Record of longitudinal speed of sound and bulk modulus for crystals that contain zinc

Runs in VASP with PBEsol gave the longitudinal speed of sound and bulk modulus of the 11 crystals that contain zinc listed in the table.

| crystal | structure | longitudinal speed of sound (km/s) | bulk modulus (GPa) |
|---|---|---|---|
| Zn3HgSe4 | P-43m | 3.875 | 61.52 |
| ZnGeO2 | Pm | 3.310 | 30.70 |
| Mg2Zn3O5 | Imm2 | 6.470 | 135.03 |
| ErZn | CsCl type | 3.356 | 55.18 |
| ZnCd2S3 | Imm2 | 4.519 | 66.68 |
| ZnCdTe2 | I-42d | 3.506 | 47.57 |
| ZnCd2TeS2 | P3m1 | 3.876 | 54.48 |
| ZnCdHgTe3 | P3m1 | 3.158 | 43.71 |
| ZnGa2SiAs4 | I-42m | 5.095 | 72.14 |
| Zn3CdTe2Se2 | P3m1 | 3.733 | 51.67 |
| HfZn2GeO6 | R3 | 6.689 | 212.15 |

At the top of the range for longitudinal speed of sound stood HfZn2GeO6 with 6.689 km/s, and at the bottom stood ZnCdHgTe3 with 3.158 km/s. A higher longitudinal speed of sound tended to go with a higher bulk modulus in this table. One case ran the other way: Zn3CdTe2Se2, with the higher longitudinal speed of sound (3.733 km/s against 3.356 km/s for ErZn), had a bulk modulus of 51.67 GPa, lower than the 55.18 GPa of ErZn. Mean longitudinal speed of sound: 5.490 km/s for the 3 crystals that contain oxygen, 3.890 km/s for the others.